### The mean nearest-neighbour distance and formation energy of crystals that contain titanium

The mean nearest-neighbour distance and formation energy of 9 crystals that contain titanium are shown below. They were computed with VASP at the PBEsol level. Unlike the other values, the mean atomic mass follows directly from the formula. These calculations do not tell whether each crystal can be made. Some are known only on paper.

| crystal | structure | mean nearest-neighbour distance (Å) | formation energy (eV/atom) | mean atomic mass (u) |
|---|---|---|---|---|
| Hf2TiWO8 | Cmm2 | 1.998 | −3.018 | 59.72 |
| SrHfTiSnO6 | F-43m | 2.132 | −2.901 | 52.87 |
| Mg2HfTiO6 | I4mm | 1.919 | −2.887 | 37.10 |
| TiTaPb2O6 | I4/m | 2.132 | −2.305 | 73.92 |
| ZrHf2TiN4 | I-4m2 | 2.212 | −1.944 | 69.01 |
| Ti3SiSe8 | C2/m | 2.480 | −0.792 | 66.95 |
| TiSn3Se4S4 | R3m | 2.539 | −0.547 | 70.68 |
| Ti2WSi3Ge3 | C2 | 2.578 | −0.465 | 64.64 |
| Ti3AlGe | Pm-3m | 2.505 | 0.252 | 48.64 |

Of the crystals in the table, Ti2WSi3Ge3 has the largest mean nearest-neighbour distance, at 2.578 Å. Mg2HfTiO6 has the smallest, at 1.919 Å. The mean nearest-neighbour distance and the formation energy tend to rise together. A larger mean nearest-neighbour distance usually goes with a higher formation energy. Hf2TiWO8 goes against this tendency when set beside Mg2HfTiO6. Its mean nearest-neighbour distance is larger (1.998 Å against 1.919 Å). Its formation energy is lower (−3.018 eV/atom against −2.887 eV/atom).